## A table of shear modulus, elastic constant C12 and Poisson's ratio for crystals that contain platinum

This table gives calculated shear modulus, elastic constant C12 and Poisson's ratio for 9 crystals that contain platinum. The calculations used rVV10 and were run in the unnamed code. Unlike the other columns, the mean atomic mass needs no calculation. The formula gives it.

| crystal | shear modulus (GPa) | C12 (GPa) | Poisson's ratio | mean atomic mass (u) |
|---|---|---|---|---|
| PtS2 (CdI2 type) | 36.3 | 58.20 | 0.225 | 86 |
| Pt3SnS8 (P-3m1) | 30.7 | 47.67 | 0.238 | 80 |
| NiPtO4 (P-3m1) | 44.5 | 88.98 | 0.262 | 53 |
| Pt2TeSe2S (P3m1) | 29.5 | 52.24 | 0.268 | 118 |
| ZrPt3S8 (P-3m1) | 24.1 | 44.79 | 0.271 | 78 |
| PtTeSe (P-3m1) | 28.1 | 49.79 | 0.281 | 134 |
| PtSnSe2S2 (P3m1) | 22.1 | 43.70 | 0.284 | 89 |
| NbPt3S8 (P-3m1) | 23.0 | 59.38 | 0.291 | 78 |
| PtSn3Se8 (P-3m1) | 18.0 | 36.22 | 0.302 | 99 |

The highest elastic constant C12 belongs to NiPtO4 (88.98 GPa), the lowest elastic constant C12 to PtSn3Se8 (36.22 GPa). There is a clear tendency here. Where the elastic constant C12 is higher, the shear modulus is usually higher too.

The tendency does not hold for NbPt3S8 and Pt3SnS8. With 59.38 GPa, NbPt3S8 has a higher elastic constant C12 than Pt3SnS8 (47.67 GPa), while its shear modulus, 23.0 GPa, is lower than that of Pt3SnS8 (30.7 GPa). In the table, 3 crystals contain tin. Their mean elastic constant C12 is 42.53 GPa, compared with 58.90 GPa for the rest.